Below are 11 films that contain manganese. For each, the table gives net spin moment per atom and density of states near the Fermi level, calculated with r2SCAN in the unnamed plane-wave code. Before these calculations, the crystal structures had been relaxed with another method, PBE.

| crystal | crystal structure | film | net moment per atom (μB) | DOS within 0.2 eV of the Fermi level (states/eV per atom) |
|---|---|---|---|---|
| NbMnGe4(100) | – | 8 Å, Ge at the surface | 0.48 | 0.56 |
| Mn2WB4(010) | Immm | 6.2 Å | 0.71 | 0.31 |
| MnZnPd4(010) | P2_1/m | 8.3 Å | 0.82 | 0.29 |
| LaMn2Si2(101) | I4/mmm | 11.3 Å | 1.20 | 0.65 |
| MnPt3(111) | Cu3Au type | 11.3 Å | 1.22 | 0.78 |
| MnCuAs(010) | Pnma | 7.4 Å | 1.38 | 0.57 |
| Mn2AlSb(001) | P2_1 | 14.8 Å | 1.53 | 0.56 |
| Mn4Al2PbSb(100) | – | 10 Å, Pb at the surface | 1.61 | 0.60 |
| Mn2CoSi(110) | F-43m | 7.9 Å | 2.03 | 0.66 |
| MnFe6Co(010) | – | 8 Å, Mn at the surface | 2.78 | 0.76 |
| MnFe3(010) | Cmmm | 6.0 Å | 2.97 | 1.01 |

At the top of the range is MnFe3(010), with the highest density of states near the Fermi level: 1.01 states/eV per atom. At the bottom is MnZnPd4(010), with 0.29 states/eV per atom. Crystals with a higher density of states near the Fermi level mostly have a larger net spin moment per atom as well. The trend is not strict.

LaMn2Si2(101) goes against this. Its density of states near the Fermi level is higher than that of Mn2AlSb(001), 0.65 states/eV per atom against 0.56 states/eV per atom. Yet its net spin moment per atom is smaller: 1.20 μB against 1.53 μB. MnPt3(111) and Mn4Al2PbSb(100) also break the pattern. MnPt3(111) has the higher density of states near the Fermi level, 0.78 states/eV per atom against 0.60 states/eV per atom. Yet its net spin moment per atom is smaller: 1.22 μB against 1.61 μB.